# Calculated product of resistivity and mean free path, density and lattice parameter a of crystals of space group I4/mmm that contain molybdenum

We calculated the product of resistivity and mean free path, density and lattice parameter a of 10 crystals of space group I4/mmm that contain molybdenum using PBEsol as implemented in the unnamed plane-wave code. The table below collects the values.

| crystal | resistivity × mean free path (×10⁻¹⁶ Ω m²) | density (g/cm³) | a (Å) |
|---|---|---|---|
| Pt3Mo | 8.803 | 18.95 | 3.87 |
| TiMoGe | 11.927 | 7.63 | 3.71 |
| Al3Mo2 | 12.132 | 5.99 | 3.31 |
| MoGe2 | 35.713 | 9.00 | 3.30 |
| Pd2Mo | 19.389 | 11.54 | 3.28 |
| TaMo2 | 8.685 | 12.89 | 3.17 |
| NbMo2 | 8.012 | 9.85 | 3.17 |
| W2Mo3 | 6.839 | 14.08 | 3.14 |
| Nb2MoCN2 | 5.649 | 8.52 | 3.08 |
| VMo2 | 7.252 | 9.29 | 3.07 |

Crystals with a larger lattice parameter a mostly had a larger product of resistivity and mean free path as well. The tendency did not hold for Pt3Mo and MoGe2. Although Pt3Mo had the larger lattice parameter a, 3.87 Å against 3.30 Å, its product of resistivity and mean free path was smaller (8.803 ×10⁻¹⁶ Ω m² against 35.713 ×10⁻¹⁶ Ω m²).